For this report, 13 crystals that contain gallium were studied. Their longitudinal speed of sound, elastic constant C33 and elastic constant C11, as calculated with MACE-MPA-0+D3(BJ) in MACE, are shown in the table.

| crystal | longitudinal speed of sound (km/s) | C33 (GPa) | C11 (GPa) |
|---|---|---|---|
| ScAl2GaN4 (P4mm) | 9.12 | 336.38 | 447 |
| LaAl2GaO6 (R3) | 7.33 | 327.91 | 344 |
| Zn2AlGa3O8 (R-3m) | 7.06 | 312.83 | 304 |
| GaInO3 (R3c) | 6.27 | 235.21 | 309 |
| GaIn5N6 (P3m1) | 5.44 | 219.55 | 199 |
| YGaO3 (R32) | 6.67 | 218.52 | 270 |
| GaSiO3 (P-31m) | 7.46 | 214.67 | 333 |
| AlGaPN (P3m1) | 6.20 | 197.66 | 141 |
| Y3GaO6 (R3) | 6.43 | 181.43 | 257 |
| GaCu2BS4 (I-4) | 5.91 | 133.41 | 133 |
| Al4GaSb4P (R3m) | 4.81 | 118.35 | 104 |
| GaTlCu2S4 (I-4) | 4.34 | 92.02 | 89 |
| LiGaSe2 (I-42d) | 3.95 | 57.94 | 56 |

Crystals with a higher elastic constant C11 mostly have a higher longitudinal speed of sound as well, although this is a tendency and not a strict rule. GaInO3 departs from this tendency: its elastic constant C11 is higher than that of YGaO3 (309 GPa against 270 GPa), yet its longitudinal speed of sound is lower (6.27 km/s against 6.67 km/s).